**Crystals of space group P4/mmm that contain oxygen: minimum optical phonon frequency, elastic constant C33 and elastic constant C11**

The table below lists the minimum optical phonon frequency, elastic constant C33 and elastic constant C11 of 12 crystals of space group P4/mmm that contain oxygen, calculated with PET-OMat-S in UPET.

| crystal | min. optical phonon at Γ (cm⁻¹) | C33 (GPa) | C11 (GPa) |
|---|---|---|---|
| Ba2VPO6 | -590 | 159.4 | 222.9 |
| K2NbVO6 | -495 | 357.2 | 349.4 |
| MoTe2O9 | -327 | 480.8 | 488.6 |
| Ba2VAsO6 | -293 | 209.1 | 244.9 |
| Ba2VBiO6 | -280 | 223.9 | 227.6 |
| Ba2TiMnO6 | -237 | 255.9 | 227.7 |
| Fe2SnPbO6 | -151 | 218.2 | 177.9 |
| Ba3CaP2O | -122 | 104.7 | 43.7 |
| Sr2NbVO6 | -97 | 313.9 | 257.4 |
| Ba2VSbO6 | 96 | 217.2 | 276.2 |
| K2RuMoO6 | 106 | 326.6 | 313.9 |
| Sr2MnFeO6 | 107 | 222.8 | 234.3 |

Sorting the entries by minimum optical phonon frequency did not bring any order into the elastic constant C33. Sr2MnFeO6 came out with the highest minimum optical phonon frequency, 107 cm⁻¹. At the other end, Ba2VPO6 gave -590 cm⁻¹. The minimum optical phonon frequency showed no steady direction down the group: Ba2VPO6 -590 cm⁻¹, Ba2VAsO6 -293 cm⁻¹, Ba2VSbO6 96 cm⁻¹, Ba2VBiO6 -280 cm⁻¹. Imaginary phonon frequencies were entered in the table as negative values. Each of these meant that the structure was not stable in the form that was computed. Calculations of this kind did not show whether all of these crystals could be synthesised, and some were known only as hypothetical structures.